Crystals that contain arsenic: computed formation energy and volume per atom

The table below lists the formation energy and volume per atom of 16 crystals that contain arsenic, calculated with PBEsol in VASP 6.6.1.

```
crystal               formation energy (eV/atom)  volume per atom (Å³)
KZnAs (P6_3mc)                            -0.353                28.584
Mo2AsC (Pmm2)                             -0.030                13.043
Al2Ga3InAs3N3 (P31m)                      -0.335                16.938
BaNiPdAs2 (I-4m2)                         -0.680                20.479
GaIn7As8 (Pmm2)                           -0.200                27.534
Ga6In2BiAs6P (Imm2)                       -0.204                24.734
AlGaIn2As4 (Pm)                           -0.267                25.350
Al3In3Sb4As2 (Cm)                         -0.125                29.538
CdSnAs2 (R3m)                             -0.031                28.224
Al4Ga2AsN5 (Cm)                           -0.895                12.249
ZrTiAs2 (P-6m2)                           -1.089                18.346
RbSr2AsI2 (P-6m2)                         -1.459                38.162
Mg2HfSiAs4 (I-4)                          -0.322                25.362
TaAsP (C2/m)                              -0.627                16.723
Al2Ga5InAs8 (Cm)                          -0.308                23.394
AlIn5As6 (Pmm2)                           -0.227                27.290
```

- In terms of formation energy, Mo2AsC comes out on top with -0.030 eV/atom, and RbSr2AsI2 at the bottom with -1.459 eV/atom.
- In this set of crystals, formation energy and volume per atom do not appear to be related in any clear way.
- The mean formation energy is -0.238 eV/atom for the 7 crystals that contain indium and -0.610 eV/atom for all others in the table.